## Table of distance to the site's neighbours and change in volume per atom for point defects in crystals that contain molybdenum

Listed below are 7 point defects in crystals that contain molybdenum with their distance to the site's neighbours and change in volume per atom, calculated in VASP at the PBE+D3(BJ) level.

<table>
<tr><th>crystal</th><th>crystal structure</th><th>defect</th><th>mean distance to neighbours (Å)</th><th>change in volume (%)</th></tr>
<tr><td>WMo3Te4Se4</td><td>P3m1</td><td>I-doped, cell of 36 atoms</td><td>2.740</td><td>-0.03</td></tr>
<tr><td>W3MoSe2S6</td><td>Pm</td><td>Br-doped, cell of 24 atoms</td><td>2.657</td><td>1.43</td></tr>
<tr><td>MoSe2</td><td>P6_3/mmc</td><td>25% Nb, +3% biaxial strain in the (0001) plane</td><td>2.587</td><td>-0.08</td></tr>
<tr><td>MoS2</td><td>P6_3/mmc</td><td>6.25% As, +2% biaxial strain in the (0001) plane</td><td>2.532</td><td>-1.33</td></tr>
<tr><td>Mo4Se7S</td><td>P3m1</td><td>Cl-doped, cell of 36 atoms</td><td>2.480</td><td>-0.68</td></tr>
<tr><td>VMoS4</td><td>P-3m1</td><td>16.7% Al</td><td>2.421</td><td>0.96</td></tr>
<tr><td>Mo2Sn2SeS7</td><td>P3m1</td><td>25% Re</td><td>2.415</td><td>0.26</td></tr>
</table>

In this set, the change in volume per atom does not follow the distance to the site's neighbours in any clear way. I-doped WMo3Te4Se4 shows the largest distance to the site's neighbours in the table, 2.740 Å. The smallest distance to the site's neighbours, 2.415 Å, belongs to Mo2Sn2SeS7 with 25% Re.